Table of maximum atomic spin moments for a set of crystals of space group Cmmm

For this screening we calculated the maximum atomic spin moments of 12 crystals of space group Cmmm using PBEsol as implemented in FLEUR MaX-R8.1, and the results are collected in the table. All calculations start from structures relaxed earlier with PBE. The mean atomic mass in the table is not a calculated result but follows directly from each formula.

```
crystal    mean atomic mass (u)  max. spin moment of an atom (μB)
Ni3Cu                     59.91                             0.621
TiFeH2                    26.43                             1.069
Fe5Pt2Ru                  96.31                             2.704
TaNiO4                    50.61                             0.932
Hf4TiCrN6                 74.82                             2.604
Fe5Pt2Os                 107.45                             2.694
FeCo                      57.39                             2.620
TaMn                     117.94                             0.751
MnFe2Ni9                  57.91                             3.264
FeGeH2                    32.62                             1.853
Ni3Pt                     92.79                             0.798
ErNbO4                    54.03                             2.868
```

At the top of the range, the maximum atomic spin moment of MnFe2Ni9 is largest, at 3.264 μB. At the bottom sits Ni3Cu, with 0.621 μB. There is no clear link between the maximum atomic spin moment and the mean atomic mass in these results.